# Calculated gap between filled and empty levels, distance to the site's neighbours and maximum atomic spin moment of nitrogen-doped crystals that contain oxygen

For 10 nitrogen-doped crystals that contain oxygen, the gap between filled and empty levels, distance to the site's neighbours and maximum atomic spin moment given below were calculated with PBEsol using the unnamed code.

```
crystal      crystal structure                            defect  gap between filled and empty levels (eV)  mean distance to neighbours (Å)  max. spin moment of an atom (μB)
SiO2                    P3_221         N-doped, cell of 27 atoms                                     0.747                           1.7071                              0.51
PbO2                      Pa-3         N-doped, cell of 48 atoms                                     0.000                           2.2412                              0.78
ThO2                  fluorite         N-doped, cell of 24 atoms                                     0.000                           2.4114                              0.52
TaNbO5                      Pm         N-doped, cell of 28 atoms                                     0.567                           1.9803                              0.56
ZnO                   wurtzite         N-doped, cell of 36 atoms                                     0.000                           1.9254                              0.25
Ba3SrMo4O16                 P1         N-doped, cell of 48 atoms                                     0.479                           1.8274                              0.49
KNbO3                     Amm2         N-doped, cell of 40 atoms                                     0.137                           2.0158                              0.55
CsBe2BO3F2                 R32         N-doped, cell of 36 atoms                                     1.342                           1.4455                              0.40
Zr3GeO8                   Cmmm         N-doped, cell of 24 atoms                                     0.621                           2.1091                              0.57
Tl2O                         –  N-doped, sheet, cell of 36 atoms                                     0.122                           2.5082                              0.47
```

The distance to the site's neighbours ranges from 1.4455 Å for N-doped CsBe2BO3F2 to 2.5082 Å for N-doped Tl2O. Crystals with a larger distance to the site's neighbours generally have a smaller gap between filled and empty levels. N-doped Zr3GeO8 has a larger distance to the site's neighbours than N-doped ZnO (2.1091 Å against 1.9254 Å), yet its gap between filled and empty levels is larger, at 0.621 eV against 0.000 eV. Another counterexample is N-doped Tl2O, whose distance to the site's neighbours is larger than that of N-doped PbO2 (2.5082 Å against 2.2412 Å), while its gap between filled and empty levels, at 0.122 eV, is larger than the 0.000 eV of N-doped PbO2.